I calculated the density of states near the Fermi level and Fermi velocity of 9 crystals of two elements with PBE in ABINIT, and the table below lists the results. Before these runs, the structures were relaxed with LDA. The mean atomic mass is fixed by the formula, so it is not part of the calculated results.

```
crystal,structure,mean atomic mass (u),DOS within 0.2 eV of the Fermi level (states/eV per atom),mean Fermi velocity (×10⁵ m/s)
Au3Sn,P-6m2,177.41,0.311,11.5
AgMo,WC type,101.91,0.729,6.0
AlRu3,Fm-3m,82.55,1.251,1.8
CuMo,WC type,79.75,0.709,5.8
CoCu2,fluorite,62.01,1.714,1.5
AlMo,WC type,61.47,0.636,6.0
V2Co,antifluorite,53.61,1.675,2.4
Ti3Al,Fm-3m,42.65,1.187,2.2
CoSi2,fluorite,38.37,0.333,7.6
```

Of all rows, CoCu2 shows the highest density of states near the Fermi level, at 1.714 states/eV per atom. The lowest density of states near the Fermi level belongs to Au3Sn, at 0.311 states/eV per atom. Crystals with a higher density of states near the Fermi level mostly have a lower Fermi velocity, though not in every case. Compare AgMo and CuMo. The density of states near the Fermi level of AgMo is higher (0.729 states/eV per atom against 0.709 states/eV per atom), and still its Fermi velocity is higher (6.0 ×10⁵ m/s against 5.8 ×10⁵ m/s).